Table contents: elastic constant C12 and Debye temperature of 13 crystals that contain arsenic, from PBEsol calculations performed with SIESTA.

| crystal | C12 (GPa) | elastic Debye temperature (K) |
|---|---|---|
| KSnAs (P6_3mc) | 17 | 216.51 |
| In2SbAs (P-4m2) | 25 | 210.62 |
| In3As2P (I-4m2) | 29 | 253.35 |
| Sn3As4 (P-43m) | 33 | 221.45 |
| Al3CuAs2Se2 (P-4m2) | 34 | 325.34 |
| AlGa2SbAs2 (P3m1) | 40 | 306.35 |
| GaAs (wurtzite) | 45 | 327.28 |
| CdSnAs2 (I-42d) | 46 | 223.15 |
| Mg3As2 (P-3m1) | 48 | 347.75 |
| AlAs (wurtzite) | 50 | 375.13 |
| PtAs2 (Pa-3) | 66 | 354.49 |
| PbAs2O6 (P-31m) | 109 | 416.03 |
| NbAs (I4_1md) | 146 | 421.35 |

- The highest Debye temperature is found for NbAs, the lowest Debye temperature for In2SbAs.
- A higher Debye temperature is mostly accompanied by a higher elastic constant C12.
- Compared with CdSnAs2, Al3CuAs2Se2 has a higher Debye temperature (325.34 K against 223.15 K), while its elastic constant C12 is lower (34 GPa against 46 GPa).
- The 3 crystals that contain tin have a mean Debye temperature of 220.37 K, against 333.77 K for the remainder.